Using MACE-MPA-0 in MACE 0.3.16, we obtained the transverse speed of sound, bulk modulus, longitudinal speed of sound and lattice parameter a of 9 crystals of space group P312 that contain oxygen. The table shows them.

| crystal | transverse speed of sound (km/s) | bulk modulus (GPa) | longitudinal speed of sound (km/s) | a (Å) |
|---|---|---|---|---|
| SrPtTeO6 | 2.5 | 94 | 4.9 | 5.2690 |
| CaHfMoO6 | 2.8 | 93 | 5.2 | 5.3386 |
| CaBiAsO6 | 2.9 | 102 | 5.4 | 5.2601 |
| BaNbAsO6 | 2.8 | 89 | 5.4 | 5.2300 |
| SrNbAsO6 | 3.0 | 93 | 5.6 | 5.1889 |
| CaZrMoO6 | 3.0 | 86 | 5.7 | 5.3801 |
| CaMoSnO6 | 3.0 | 95 | 5.7 | 5.3656 |
| CaNbAsO6 | 3.3 | 103 | 6.2 | 5.1443 |
| MnAsPO6 | 4.0 | 144 | 7.3 | 4.7264 |

MnAsPO6 has the highest longitudinal speed of sound, 7.3 km/s. SrPtTeO6 has the lowest longitudinal speed of sound, 4.9 km/s. In most cases, a higher transverse speed of sound goes with a higher longitudinal speed of sound. Along CaNbAsO6 6.2 km/s, SrNbAsO6 5.6 km/s, BaNbAsO6 5.4 km/s, the longitudinal speed of sound goes down at each step. The series differs in one element, which moves down its group. The results do not establish that all these crystals can be prepared. A number of them are known only in theory.